**Calculated values of elastic constant C33, formation energy, shear modulus and elastic constant C13 across crystals of three elements**

For 13 crystals of three elements, we report the elastic constant C33, formation energy, shear modulus and elastic constant C13 as obtained from calculations with RPBE, run in SIESTA 5.4.2.

| crystal | structure | C33 (GPa) | formation energy (eV/atom) | shear modulus (GPa) | C13 (GPa) |
|---|---|---|---|---|---|
| LiLa2Rh2 | P4/mbm | 100 | −0.5156 | 15.74 | 53.4 |
| Sc3AlO6 | R3 | 247 | −3.2271 | 83.94 | 96.2 |
| ScInO3 | R32 | 205 | −2.4035 | 62.53 | 93.0 |
| NbGe2Sn | P-4m2 | 64 | 0.5268 | 6.25 | 45.8 |
| Li3GaIn | R3m | 79 | −0.2934 | 24.95 | 3.5 |
| BaAgBi | P6_3/mmc | 43 | −0.7186 | 21.00 | 15.4 |
| TiMoN2 | P-3m1 | 719 | −1.0330 | 203.27 | 156.1 |
| Al4CoPt | I422 | 198 | −0.5087 | 36.58 | 67.6 |
| Hg4TeS3 | P-4m2 | 63 | −0.4003 | 16.26 | 48.4 |
| Hf2SN2 | P6_3/mmc | 258 | −1.8122 | 69.29 | 96.0 |
| CdGeN2 | P3m1 | 249 | 0.3562 | 37.05 | 59.2 |
| Sc3InN4 | P4/mmm | 294 | −1.3601 | 120.90 | 107.0 |
| CaPdBr6 | R-3 | 38 | −1.0544 | 8.02 | 19.4 |

Looking at the shear modulus and the elastic constant C33 side by side, the two tend to increase together: a higher shear modulus mostly comes with a higher elastic constant C33. One departure from this trend is BaAgBi: its shear modulus of 21.00 GPa is higher than that of LiLa2Rh2 (15.74 GPa), yet its elastic constant C33, 43 GPa, is lower than the 100 GPa of LiLa2Rh2. Of all entries, TiMoN2 has the highest shear modulus, at 203.27 GPa, while NbGe2Sn has the lowest shear modulus, at 6.25 GPa.